Listed here are 7 crystals of space group Pmm2 with their volume per atom and density, each obtained from a PBEsol calculation in GPAW.

```
crystal     volume per atom (Å³)  density (g/cm³)
Be3AsP                      13.8              3.2
Al3GaAs2P2                  21.7              3.5
TiVSi2                      13.7              4.7
In4SbAs2P                   28.8              5.5
Ga4BiSb3                    29.3              6.0
NbSiSnC                     16.6              6.3
TaNbCo5Ru                   12.1             11.5
```

The largest volume per atom in the table belongs to Ga4BiSb3, at 29.3 Å³, and the smallest to TaNbCo5Ru, at 12.1 Å³. Across these crystals, volume per atom does not follow density in any obvious way. To obtain the density, the mean atomic mass in u is divided by the volume per atom in Å³, and the result is multiplied by 1.6605 to give g/cm³.